We calculated the density, formation energy and volume per atom of 15 crystals that contain molybdenum with PBE in VASP, and the table summarizes the results. The mean atomic mass is included for reference. It is fixed by the formula, not computed.

```json
[
  {"crystal": "Rb4MoS4", "structure": "P-43m", "mean atomic mass (u)": 63, "density (g/cm³)": 3.04, "formation energy (eV/atom)": -0.87, "volume per atom (Å³)": 34.34},
  {"crystal": "Hf2TiMoSi8", "structure": "P2", "mean atomic mass (u)": 60, "density (g/cm³)": 6.70, "formation energy (eV/atom)": -0.49, "volume per atom (Å³)": 14.98},
  {"crystal": "CrMoO6", "structure": "P4mm", "mean atomic mass (u)": 30, "density (g/cm³)": 3.43, "formation energy (eV/atom)": -1.71, "volume per atom (Å³)": 14.77},
  {"crystal": "WMoSi2Ge2", "structure": "Cmm2", "mean atomic mass (u)": 80, "density (g/cm³)": 9.17, "formation energy (eV/atom)": -0.19, "volume per atom (Å³)": 14.52},
  {"crystal": "MoTe2O9", "structure": "P4/mmm", "mean atomic mass (u)": 41, "density (g/cm³)": 4.87, "formation energy (eV/atom)": -1.07, "volume per atom (Å³)": 14.06},
  {"crystal": "WMoO6", "structure": "R-3m", "mean atomic mass (u)": 47, "density (g/cm³)": 5.57, "formation energy (eV/atom)": -2.01, "volume per atom (Å³)": 14.01},
  {"crystal": "TiMoSi4", "structure": "Cmme", "mean atomic mass (u)": 43, "density (g/cm³)": 5.10, "formation energy (eV/atom)": -0.45, "volume per atom (Å³)": 13.90},
  {"crystal": "Nb3WMo2C3", "structure": "P3m1", "mean atomic mass (u)": 77, "density (g/cm³)": 9.55, "formation energy (eV/atom)": -0.35, "volume per atom (Å³)": 13.34},
  {"crystal": "Co2Mo", "structure": "cubic Laves", "mean atomic mass (u)": 71, "density (g/cm³)": 9.79, "formation energy (eV/atom)": 0.03, "volume per atom (Å³)": 12.09},
  {"crystal": "MnMoCS", "structure": "P-6m2", "mean atomic mass (u)": 49, "density (g/cm³)": 6.79, "formation energy (eV/atom)": -0.16, "volume per atom (Å³)": 11.92},
  {"crystal": "VCo2Ni2Mo", "structure": "C2", "mean atomic mass (u)": 64, "density (g/cm³)": 8.97, "formation energy (eV/atom)": -0.09, "volume per atom (Å³)": 11.79},
  {"crystal": "Li2HfMoO6", "structure": "R3", "mean atomic mass (u)": 38, "density (g/cm³)": 5.86, "formation energy (eV/atom)": -2.52, "volume per atom (Å³)": 10.89},
  {"crystal": "TiMoC2", "structure": "P3m1", "mean atomic mass (u)": 42, "density (g/cm³)": 6.55, "formation energy (eV/atom)": -0.21, "volume per atom (Å³)": 10.64},
  {"crystal": "Ti2NbMoN4", "structure": "P3m1", "mean atomic mass (u)": 43, "density (g/cm³)": 6.95, "formation energy (eV/atom)": -1.09, "volume per atom (Å³)": 10.17},
  {"crystal": "VMoC2", "structure": "P4/mmm", "mean atomic mass (u)": 43, "density (g/cm³)": 7.26, "formation energy (eV/atom)": -0.19, "volume per atom (Å³)": 9.77}
]
```

Crystals with a higher density mostly have a higher formation energy as well, though this is a tendency and not a strict rule. Compare Li2HfMoO6 with Rb4MoS4. Although Li2HfMoO6 has the higher density (5.86 g/cm³ versus 3.04 g/cm³), its formation energy of -2.52 eV/atom is lower than the -0.87 eV/atom of Rb4MoS4. Nb3WMo2C3 is a further exception. Its density is higher than that of MnMoCS (9.55 g/cm³ against 6.79 g/cm³), yet its formation energy is lower than that of MnMoCS (-0.35 eV/atom against -0.16 eV/atom). Of the crystals in the table, 4 contain oxygen. Their mean formation energy is -1.83 eV/atom, while the others average -0.37 eV/atom. Co2Mo has the highest formation energy in the table (0.03 eV/atom), and Li2HfMoO6 the lowest (-2.52 eV/atom). With PBE, calculated volumes are usually a little larger than measured, and the densities correspondingly a little too low.